Crystals that contain oxygen: minimum direct gaps

Calculations with LDA in GPAW supplied the minimum direct gaps for the 16 crystals that contain oxygen listed here. All structures entered the calculations already relaxed, the relaxation having been done with PBE. The mean atomic mass is included for reference. It depends only on the formula and not on any calculation.

```
crystal             mean atomic mass (u)  minimum direct gap (eV)
SiGeO4 (Pnc2)                      27.45                     2.83
SrZnTeO (Cmcm)                     74.15                     1.18
MgZn3O4 (I-42m)                    35.56                     1.22
Ba2SrHf3O9 (P-3m1)                 69.45                     3.68
TiPbSO2 (Amm2)                     63.83                     1.37
LaLuO3 (P3m1)                      72.38                     4.24
Sr2HfTiO6 (P4mm)                   49.76                     2.54
LiTaO3 (Cmcm)                      47.18                     3.60
LaTaO4 (P-4m2)                     63.98                     2.62
SrTi2PbO6 (I4mm)                   48.65                     2.01
ScTaO4 (P-4m2)                     48.32                     2.80
Nb2O5 (Pmm2)                       37.97                     2.06
Zr2SiGeO8 (R3m)                    34.26                     4.50
WMoTeO9 (P3m1)                     45.95                     1.46
SrHfAl2O6 (Imm2)                   41.61                     3.94
NaBiO3 (R-3)                       55.99                     1.17
```

The spread in minimum direct gap is bounded by NaBiO3, at 1.17 eV, and Zr2SiGeO8, at 4.50 eV. Within this set, mean atomic mass and minimum direct gap vary without an evident link.